**Overview of the densities of states near the Fermi level of crystals of space group P-3m1**

The following table contains calculated densities of states near the Fermi level for 11 crystals of space group P-3m1. The calculations were done with LDA in GPAW. Note on the mean atomic mass: it follows from the formula and does not depend on the calculations.

| crystal | DOS within 0.2 eV of the Fermi level (states/eV per atom) | mean atomic mass (u) |
|---|---|---|
| YSc2N3 | 0.031 | 37 |
| CrMoC2 | 0.434 | 43 |
| BaAl2C2 | 0.334 | 43 |
| Al2PdSi2 | 0.306 | 43 |
| Al2PdGe2 | 0.331 | 61 |
| TaMoN2 | 0.385 | 76 |
| Al2PdSn2 | 0.418 | 80 |
| CaZn2Sb2 | 0.051 | 83 |
| NiRu2 | 1.343 | 87 |
| Zr2HfSe6 | 0.315 | 93 |
| Au2SnPbO4 | 0.329 | 98 |

Within this set, the mean atomic mass and the density of states near the Fermi level vary without any evident connection. In this set, the density of states near the Fermi level is highest for NiRu2 and lowest for YSc2N3. The density of states near the Fermi level increases monotonically along Al2PdSi2 0.306 states/eV per atom, Al2PdGe2 0.331 states/eV per atom, Al2PdSn2 0.418 states/eV per atom, where only one element changes down a group.